# Films that contain aluminium: calculated electron affinity and minimum direct gap

Using PBEsol+D3 calculations run in SIESTA, the electron affinity and minimum direct gap were determined for 11 films that contain aluminium. The results are shown below. Structural relaxation had been carried out with PBE before the properties were calculated.

| crystal | crystal structure | film | electron affinity (eV) | minimum direct gap (eV) |
|---|---|---|---|---|
| AlInAsP(11-20) | R3m | 4.1 Å | 3.5 | 1.99 |
| GaAlSb2(11-20) | R3m | 8.8 Å | 3.9 | 1.05 |
| AlSb(110) | zinc blende | 13.2 Å | 4.0 | 1.24 |
| LaAlO3(100) | I4/mcm | 8.1 Å | 2.4 | 3.78 |
| AlGa2AsP2(11-20) | P3m1 | 7.9 Å | 4.1 | 1.49 |
| Al2O3(001) | C2/m | 22.0 Å | 4.0 | 2.75 |
| AlN(110) | zinc blende | 4.7 Å | 3.7 | 1.94 |
| AlIn2As2P(11-20) | P3m1 | 6.3 Å | 4.6 | 0.72 |
| AlGa2SbAs2(010) | Cm | 6.3 Å | 4.7 | 0.59 |
| AlGaO3(11-20) | R3c | 4.9 Å | 4.9 | 1.88 |
| Al2InSb3(11-20) | P3m1 | 6.7 Å | 4.6 | 0.38 |

Sorting the crystals by electron affinity reveals a general tendency for the minimum direct gap to be smaller where the electron affinity is larger. A counterexample is provided by AlGaO3(11-20), whose electron affinity of 4.9 eV is larger than the 3.9 eV of GaAlSb2(11-20), while its minimum direct gap of 1.88 eV is larger than that of GaAlSb2(11-20), which is 1.05 eV.